Calculated maximum atomic spin moment and gap between filled and empty levels of point defects in crystals that contain oxygen

In the table I have put together the maximum atomic spin moment and gap between filled and empty levels of 9 point defects in crystals that contain oxygen. I calculated every value myself in CP2K at the PBE level. The atomic positions and cell shapes come from a relaxation that I had done before with PBEsol.

\begin{tabular}{lrrrr}
\hline
crystal & crystal structure & defect & max. spin moment of an atom (μB) & gap between filled and empty levels (eV) \\
\hline
VZn2AsO7 & Cm & Br-doped, cell of 33 atoms & 1.0 & 0.5 \\
ZrHf3O8 & P-42m & Hf vacancy (site 2 of 2), cell of 23 atoms & 0.8 & 0.4 \\
Mg3Mn2O5 & C2/m & Mn-on-Mg antisite (site 2 of 2), cell of 30 atoms & 4.8 & 0.2 \\
TiSiO4 & F-43m & In-doped, cell of 24 atoms & 0.1 & 0.0 \\
CuRhO2 & R-3m & Cu vacancy, +3\% biaxial strain in the (0001) plane, cell of 27 atoms & 0.1 & 0.0 \\
GeO2 & I4\_1/amd & P-doped, cell of 30 atoms & 0.9 & 0.9 \\
HfTi3O8 & Pm & N-doped, cell of 24 atoms & 0.8 & 0.6 \\
Zr3GeO8 & I-42m & Zr vacancy (8-fold site), cell of 47 atoms & 0.0 & 0.0 \\
KNbO3 & R3m & Hf-doped, cell of 35 atoms & 0.1 & 0.0 \\
\hline
\end{tabular}

There is a rough trend in the table. The crystals with a larger gap between filled and empty levels usually also have a larger maximum atomic spin moment. An example that breaks the pattern is N-doped HfTi3O8 compared with the Mn-on-Mg antisite in Mg3Mn2O5. Its gap between filled and empty levels (0.6 eV) is larger than that of the Mn-on-Mg antisite in Mg3Mn2O5 (0.2 eV), and still its maximum atomic spin moment (0.8 μB) is smaller than the 4.8 μB of the Mn-on-Mg antisite in Mg3Mn2O5.